**Elastic constant C11, minimum optical phonon frequency and lattice parameter a computed for crystals of space group R-3m that contain aluminium**

Listed below are the elastic constant C11, minimum optical phonon frequency and lattice parameter a of 6 crystals of space group R-3m that contain aluminium, as calculated using PBE and the VASP 6.6.1 code.

```json
[
  {"crystal": "NbAlC2", "C11 (GPa)": 496, "min. optical phonon at Γ (cm⁻¹)": 108.3, "a (Å)": 3.124},
  {"crystal": "MgAl", "C11 (GPa)": 82, "min. optical phonon at Γ (cm⁻¹)": 143.1, "a (Å)": 3.058},
  {"crystal": "Ti2Al3", "C11 (GPa)": 155, "min. optical phonon at Γ (cm⁻¹)": 87.7, "a (Å)": 2.944},
  {"crystal": "AlNi", "C11 (GPa)": 219, "min. optical phonon at Γ (cm⁻¹)": 191.8, "a (Å)": 2.732},
  {"crystal": "Y2ScAlN4", "C11 (GPa)": 325, "min. optical phonon at Γ (cm⁻¹)": 99.2, "a (Å)": 3.283},
  {"crystal": "MgAl2As2", "C11 (GPa)": 113, "min. optical phonon at Γ (cm⁻¹)": 80.9, "a (Å)": 3.908}
]
```

The minimum optical phonon frequency ranges from 80.9 cm⁻¹ for MgAl2As2 to 191.8 cm⁻¹ for AlNi. Crystals with a higher minimum optical phonon frequency tend to have a smaller lattice parameter a. Not all crystals follow this pattern. The minimum optical phonon frequency is higher for NbAlC2 (108.3 cm⁻¹) than for Ti2Al3 (87.7 cm⁻¹), whereas the lattice parameter a of NbAlC2 (3.124 Å) is larger than that of Ti2Al3 (2.944 Å).